## Table of density of states near the Fermi level, work function, mean nearest-neighbour distance and surface energy for films that contain tungsten

For 7 films that contain tungsten, the density of states near the Fermi level, work function, mean nearest-neighbour distance and surface energy were calculated with PBE, using VASP. The results are given in the table below.

| crystal | crystal structure | film | DOS within 0.2 eV of the Fermi level (states/eV per atom) | work function (eV) | mean nearest-neighbour distance (Å) | surface energy (J/m²) |
|---|---|---|---|---|---|---|
| IrWO4(010) | Cmmm | 10.1 Å | 0.4 | 4.77 | 1.9759 | 0.85 |
| VWN2(100) | Imm2 | 8.5 Å | 0.4 | 4.46 | 2.0621 | 2.51 |
| NbW3C4(100) | Imm2 | 4.4 Å | 0.8 | 4.33 | 2.0872 | 3.39 |
| W3Si5Ge(010) | Fmm2 | 6.9 Å | 0.7 | 4.34 | 2.5320 | 2.30 |
| WSi2(110) | I4/mmm | 13.7 Å | 0.5 | 4.32 | 2.5563 | 2.28 |
| NbW2Mo2(100) | C2/m | 13.1 Å | 0.7 | 4.33 | 2.6668 | 3.36 |
| W4Mo(010) | Fmmm | 6.7 Å | 0.9 | 4.83 | 2.6918 | 3.27 |

There is no clear tendency linking the work function to the surface energy here. Among these crystals, the work function of W4Mo(010) is the largest, at 4.83 eV. That of WSi2(110) is the smallest, at 4.32 eV.